Every value in the table below is a calculated one: Quantum ESPRESSO was used with PBEsol to obtain the maximum zone-centre phonon frequency without LO shift and band gap of 6 crystals that contain tellurium.

| crystal | structure | max. phonon at Γ, no LO shift (cm⁻¹) | band gap (eV) |
|---|---|---|---|
| MgZn2Te3 | I-4m2 | 287.16 | 1.5 |
| MgZnTeSe | Pmm2 | 284.83 | 1.2 |
| ZnPbTeSe | P3m1 | 203.93 | 0.5 |
| YTe | rock salt | 176.96 | 0.0 |
| Pb2TeSe | R3m | 151.33 | 0.4 |
| HgPbTe2 | P-4m2 | 116.65 | 0.0 |

A higher maximum zone-centre phonon frequency without LO shift and a larger band gap tend to go together in these crystals, even if not every crystal fits the pattern. Look at YTe and Pb2TeSe to see that the rule is not strict: YTe has a higher maximum zone-centre phonon frequency without LO shift (176.96 cm⁻¹ against 151.33 cm⁻¹), but a smaller band gap (0.0 eV against 0.4 eV). If we separate out the 3 crystals that contain zinc, their band gap averages 1.1 eV, against 0.1 eV for the others.